### The density of states near the Fermi level and change in volume per atom of point defects in crystals that contain germanium

The following table contains the density of states near the Fermi level and change in volume per atom of 9 point defects in crystals that contain germanium. These values were obtained by calculation with r2SCAN, run in VASP 6.6.1.

| crystal | crystal structure | defect | DOS within 0.4 eV of the Fermi level (states/eV per atom) | change in volume (%) |
|---|---|---|---|---|
| Ge3Sn | P6_3mc | 16.7% Ga | 0.3 | −0.1 |
| SrPd2Ge2 | I4/mmm | 25% As | 0.5 | −0.2 |
| Si7Ge | R-3m | Al-doped, cell of 32 atoms | 0.5 | 0.8 |
| TiGe2 | Fddd | 8.33% Hf | 0.4 | 0.8 |
| GeSn | zinc blende | 12.5% In | 0.2 | −0.1 |
| Si4GeSn3 | P-43m | As-doped, cell of 32 atoms | 0.2 | 0.5 |
| PdPt3Si2Ge2 | Pm | 12.5% Ga | 0.2 | −0.3 |
| Ge4Sn | Imm2 | 12.5% As | 0.2 | 1.7 |
| TiSiGe | Imm2 | 11.1% Al | 0.5 | 0.2 |

The change in volume per atom ranged from −0.3 % for PdPt3Si2Ge2 with 12.5% Ga to 1.7 % for Ge4Sn with 12.5% As. The density of states near the Fermi level and the change in volume per atom did not appear to be related in any clear way for these crystals.